Table lists 10 films with (001) faces that contain sulfur with band gap and surface energy, calculated with PBE in GPAW.

```json
[
  {"crystal": "BiS2(001)", "crystal structure": "C2/m", "film": "4.4 Å", "band gap (eV)": 1.464, "surface energy (J/m²)": 0.062},
  {"crystal": "PbS(001)", "crystal structure": "rock salt", "film": "18.0 Å", "band gap (eV)": 1.120, "surface energy (J/m²)": 0.147},
  {"crystal": "Na3AsS4(001)", "crystal structure": "P-42_1c", "film": "10.8 Å", "band gap (eV)": 1.819, "surface energy (J/m²)": 0.246},
  {"crystal": "WSBr(001)", "crystal structure": "F-43m", "film": "15.1 Å", "band gap (eV)": 0.585, "surface energy (J/m²)": 0.251},
  {"crystal": "TiCu4S4(001)", "crystal structure": "I-42m", "film": "16.0 Å", "band gap (eV)": 0.971, "surface energy (J/m²)": 0.257},
  {"crystal": "MgS(001)", "crystal structure": "rock salt", "film": "15.5 Å", "band gap (eV)": 2.798, "surface energy (J/m²)": 0.396},
  {"crystal": "KNiS2(001)", "crystal structure": "C2/c", "film": "10.2 Å", "band gap (eV)": 0.000, "surface energy (J/m²)": 0.400},
  {"crystal": "MnS2(001)", "crystal structure": "Pa-3", "film": "11.0 Å", "band gap (eV)": 0.000, "surface energy (J/m²)": 0.803},
  {"crystal": "NbPS(001)", "crystal structure": "Immm", "film": "6.0 Å", "band gap (eV)": 0.000, "surface energy (J/m²)": 1.323},
  {"crystal": "Ru2Sb2TeS(001)", "crystal structure": "P2_1", "film": "12.0 Å", "band gap (eV)": 0.000, "surface energy (J/m²)": 1.417}
]
```

In most rows a higher surface energy goes with a smaller band gap. Counterexample: surface energy of MgS(001) is higher than that of PbS(001) (0.396 J/m², 0.147 J/m²), yet the band gap of MgS(001) is larger (2.798 eV, 1.120 eV).